### Table of elastic constant C11, elastic constant C12, elastic constant C13 and shear modulus for crystals of three elements

For 10 crystals of three elements I calculated the elastic constant C11, elastic constant C12, elastic constant C13 and shear modulus with PBEsol, running the calculations in the unnamed code. The results are in the table that follows.

```
crystal,C11 (GPa),C12 (GPa),C13 (GPa),shear modulus (GPa)
TiNbB4 (P6/mmm),659.8,92,147,253.1
Hf2Ta3C5 (R-3m),588.4,149,180,221.4
Ta2Al3Cu (R-3m),333.7,78,90,128.6
AlGa5N6 (P3m1),350.1,130,95,108.8
Fe6Si2B (P-62m),356.0,185,172,99.9
NbAl5Pt2 (I4/mmm),217.2,85,118,66.9
SrSb2O6 (P-31m),224.2,105,52,47.3
Mg2Cd3S5 (I-4m2),90.3,37,53,17.7
TlCuTe2 (I-42d),59.4,39,38,17.0
AlAgTe2 (P3m1),77.7,42,41,16.6
```

I find the highest shear modulus for TiNbB4, 253.1 GPa, and the lowest for AlAgTe2, 16.6 GPa. As a tendency, the shear modulus and the elastic constant C11 rise together in this table. The tendency does not hold for Ta2Al3Cu and Fe6Si2B. The shear modulus of Ta2Al3Cu is 128.6 GPa and that of Fe6Si2B is 99.9 GPa, but the elastic constant C11 of Ta2Al3Cu, 333.7 GPa, is lower than the 356.0 GPa of Fe6Si2B.